The band gaps of 8 crystals of space group R32 were calculated with rSCAN, using Quantum ESPRESSO 7.5, and are collected in the table. The crystal structures had previously been relaxed with r2SCAN. The mean atomic mass is fixed by the formula and is not an output of the calculations.

```
crystal    mean atomic mass (u)  band gap (eV)
CaHfAl2O6                    37            4.3
CaZrAl2O6                    28            4.2
CaTiAl2O6                    24            2.6
SrSc2TiO6                    32            2.6
BaSc2TiO6                    37            2.4
Co5Mo3                       73            0.0
Co2Ru3Mo3                    89            0.0
Ru5Mo3                       99            0.0
```

Along CaTiAl2O6 2.6 eV, CaZrAl2O6 4.2 eV, CaHfAl2O6 4.3 eV, where one element moves down its group, the band gap rises throughout. There is a general tendency for the mean atomic mass to decrease as the band gap increases. Compare CaHfAl2O6 with CaTiAl2O6: the band gap is 4.3 eV and 2.6 eV respectively, so CaHfAl2O6 has the larger band gap, yet its mean atomic mass is higher (37 u against 24 u).